For 13 crystals of space group I4/mcm that contain fluorine, the density and lattice parameter a were calculated with PBE using Quantum ESPRESSO 7.5, and the results are given below.

```
crystal  density (g/cm³)   a (Å)
KTlF4                5.3  5.6368
AlTlF4               5.8  5.2006
ZnCuF4               5.1  5.1468
KInF4                4.2  5.3722
KHF2                 2.3  5.7378
CdCuF4               5.4  5.4479
BaPdF4               4.9  6.2744
CsPbF3               5.7  6.8539
PdPbF4               6.6  5.9906
NaAuF4               5.5  5.8077
AgAuF4               6.6  5.8985
KAuF4                4.6  6.2285
SrPdF4               4.7  5.9220
```

- The density of AgAuF4 is 6.6 g/cm³ and that of SrPdF4 is 4.7 g/cm³, although their lattice parameter a is nearly the same: 5.8985 Å against 5.9220 Å.
- No clear tendency links the lattice parameter a of these crystals to their density.
- The mean density is 4.1 g/cm³ among the 4 crystals that contain potassium and 5.6 g/cm³ among the others.